### Calculated values of ionisation energy, minimum direct gap and electron affinity: sheets that contain hafnium

This entry collects ionisation energy, minimum direct gap and electron affinity for 6 sheets that contain hafnium. The values come from PBE calculations carried out in SIESTA.

| crystal | ionisation energy (eV) | minimum direct gap (eV) | electron affinity (eV) |
|---|---|---|---|
| HfSnS4 | 6.6 | 0.93 | 6.32 |
| Zr3HfS8 | 6.4 | 1.15 | 5.25 |
| ZrHfTiSe6 | 5.4 | 0.62 | 5.21 |
| HfPtSe2S2 | 5.7 | 0.78 | 5.17 |
| Hf3Se2S4 | 5.9 | 1.10 | 4.99 |
| Zr2HfTeSe5 | 5.1 | 0.26 | 4.98 |

In terms of minimum direct gap, Zr3HfS8 comes top with 1.15 eV and Zr2HfTeSe5 bottom with 0.26 eV. There is a broad tendency for the minimum direct gap and the ionisation energy to rise together, with some exceptions. Compare Zr3HfS8 and HfSnS4: the minimum direct gap is larger for Zr3HfS8 (1.15 eV as opposed to 0.93 eV), yet the ionisation energy of Zr3HfS8 is lower, at 6.4 eV against 6.6 eV.